**Films that contain iridium: density of states near the Fermi level, surface energy, work function and mean nearest-neighbour distance**

Calculated values of the density of states near the Fermi level, surface energy, work function and mean nearest-neighbour distance follow for 10 films that contain iridium. The method is PBE, and the program is GPAW.

```json
[
  {"crystal": "Ir2B3(100)", "crystal structure": "C2/m", "film": "20.9 Å", "DOS within 0.2 eV of the Fermi level (states/eV per atom)": 0.282, "surface energy (J/m²)": 1.264, "work function (eV)": 5.316, "mean nearest-neighbour distance (Å)": 1.988},
  {"crystal": "CoIrSiGe(100)", "crystal structure": "P2_1", "film": "13.9 Å", "DOS within 0.2 eV of the Fermi level (states/eV per atom)": 0.694, "surface energy (J/m²)": 1.542, "work function (eV)": 4.541, "mean nearest-neighbour distance (Å)": 2.344},
  {"crystal": "NiPd2IrGe2(001)", "crystal structure": "P-4m2", "film": "19.3 Å", "DOS within 0.2 eV of the Fermi level (states/eV per atom)": 0.464, "surface energy (J/m²)": 1.165, "work function (eV)": 4.677, "mean nearest-neighbour distance (Å)": 2.483},
  {"crystal": "PdIrGe(100)", "crystal structure": "P4/nmm", "film": "3.9 Å", "DOS within 0.2 eV of the Fermi level (states/eV per atom)": 0.921, "surface energy (J/m²)": 1.403, "work function (eV)": 4.951, "mean nearest-neighbour distance (Å)": 2.519},
  {"crystal": "Rh2Ir(11-20)", "crystal structure": "CdI2 type", "film": "5.4 Å", "DOS within 0.2 eV of the Fermi level (states/eV per atom)": 2.114, "surface energy (J/m²)": 2.633, "work function (eV)": 4.846, "mean nearest-neighbour distance (Å)": 2.570},
  {"crystal": "IrRu(11-20)", "crystal structure": "WC type", "film": "6.8 Å", "DOS within 0.2 eV of the Fermi level (states/eV per atom)": 1.472, "surface energy (J/m²)": 3.180, "work function (eV)": 4.609, "mean nearest-neighbour distance (Å)": 2.600},
  {"crystal": "LaIr2As2(110)", "crystal structure": "P4/nmm", "film": "6.5 Å", "DOS within 0.2 eV of the Fermi level (states/eV per atom)": 0.579, "surface energy (J/m²)": 1.008, "work function (eV)": 3.871, "mean nearest-neighbour distance (Å)": 2.600},
  {"crystal": "IrTe2(10-10)", "crystal structure": "CdI2 type", "film": "13.6 Å", "DOS within 0.2 eV of the Fermi level (states/eV per atom)": 0.606, "surface energy (J/m²)": 0.681, "work function (eV)": 4.691, "mean nearest-neighbour distance (Å)": 2.621},
  {"crystal": "LaIrGe3(100)", "crystal structure": "I4mm", "film": "4.5 Å", "DOS within 0.2 eV of the Fermi level (states/eV per atom)": 0.666, "surface energy (J/m²)": 0.995, "work function (eV)": 4.210, "mean nearest-neighbour distance (Å)": 2.629},
  {"crystal": "IrW(001)", "crystal structure": "Pmma", "film": "9.7 Å", "DOS within 0.2 eV of the Fermi level (states/eV per atom)": 0.857, "surface energy (J/m²)": 2.518, "work function (eV)": 5.103, "mean nearest-neighbour distance (Å)": 2.708}
]
```

The density of states near the Fermi level ranges from 0.282 states/eV per atom for Ir2B3(100) to 2.114 states/eV per atom for Rh2Ir(11-20). In most cases, a crystal whose surface energy is higher also has a higher density of states near the Fermi level. Compare Ir2B3(100) with IrTe2(10-10): the surface energy is 1.264 J/m² and 0.681 J/m², so Ir2B3(100) has the higher surface energy. The density of states near the Fermi level of Ir2B3(100) (0.282 states/eV per atom) is nevertheless lower than that of IrTe2(10-10) (0.606 states/eV per atom). Another counterexample: the surface energy is higher for NiPd2IrGe2(001) (1.165 J/m²) than for LaIrGe3(100) (0.995 J/m²), whereas the density of states near the Fermi level is lower for NiPd2IrGe2(001) (0.464 states/eV per atom) than for LaIrGe3(100) (0.666 states/eV per atom).